Data set of sheets that contain molybdenum: mean nearest-neighbour distance, layer spacing, energy above the bulk and work function

For 8 sheets that contain molybdenum we calculated the mean nearest-neighbour distance, layer spacing, energy above the bulk and work function with rev-vdW-DF2, using VASP 6.6.1, and collected the results in the table below.

| crystal | mean nearest-neighbour distance (Å) | layer spacing (Å) | energy above the bulk (J/m²) | work function (eV) |
|---|---|---|---|---|
| CoMoSe2S2 | 2.3367 | 6.0155 | 0.46 | 5.05 |
| VWMoS6 | 2.3777 | 5.9858 | 0.44 | 6.02 |
| VMoTe4 | 2.6879 | 6.8674 | 0.44 | 5.17 |
| VMoS4 | 2.3607 | 5.9995 | 0.43 | 6.20 |
| TaMoS4 | 2.4305 | 6.0833 | 0.43 | 6.19 |
| ReWMo2S8 | 2.4073 | 6.1531 | 0.42 | 4.33 |
| MoTe2 | 2.7298 | 7.0602 | 0.37 | 4.72 |
| TaMoO4 | 2.0533 | 4.9549 | 0.31 | 7.55 |

The work function ranges from 4.33 eV for ReWMo2S8 to 7.55 eV for TaMoO4. Across the table, a larger layer spacing tends to go with a smaller work function. VMoTe4 and CoMoSe2S2 go against this tendency. VMoTe4 has the larger layer spacing of the two (6.8674 Å against 6.0155 Å), yet its work function (5.17 eV) is larger than that of CoMoSe2S2 (5.05 eV). With layer spacings of 6.0833 Å and 6.1531 Å, TaMoS4 and ReWMo2S8 are nearly alike in this respect. Their work functions, however, are 6.19 eV and 4.33 eV.